The defect formation energy and gap between filled and empty levels of point defects in crystals that contain oxygen

With PBEsol in VASP, the defect formation energy and gap between filled and empty levels were calculated for 10 point defects in crystals that contain oxygen, and the table collects the results.

```
crystal    crystal structure                                                                    defect  defect formation energy (eV)  gap between filled and empty levels (eV)
Mg5ZnO6                 Cmmm                                 O vacancy (site 2 of 4), cell of 23 atoms                          6.88                                       1.6
SiGe3O8                   C2                                         Ge interstitial, cell of 25 atoms                          1.57                                       2.5
Ag2O3                   Fdd2                                              Ag vacancy, cell of 29 atoms                          3.73                                       0.0
HfZn2SnO6                 R3                                       Sn-on-Hf antisite, cell of 40 atoms                          5.47                                       2.2
Ba2ZnWO6               Fm-3m                                               O vacancy, cell of 39 atoms                          5.31                                       1.1
In2Si2O7                C2/m                                         Cu interstitial, cell of 34 atoms                          3.33                                       0.0
ZrO2                    Ccce  Kr interstitial, +2% biaxial strain in the (110) plane, cell of 25 atoms                          7.96                                       3.3
TaInO4                  P2/c                                              In vacancy, cell of 23 atoms                          9.45                                       0.0
Ge2N2O                Cmc2_1                                         Li interstitial, cell of 31 atoms                         -0.58                                       0.0
AlInO3                   R32                                       In-on-Al antisite, cell of 40 atoms                          3.82                                       2.4
```

The values of gap between filled and empty levels and defect formation energy in the table appear unrelated. The defects are neutral, and their energies refer to atoms exchanged with the pure elements.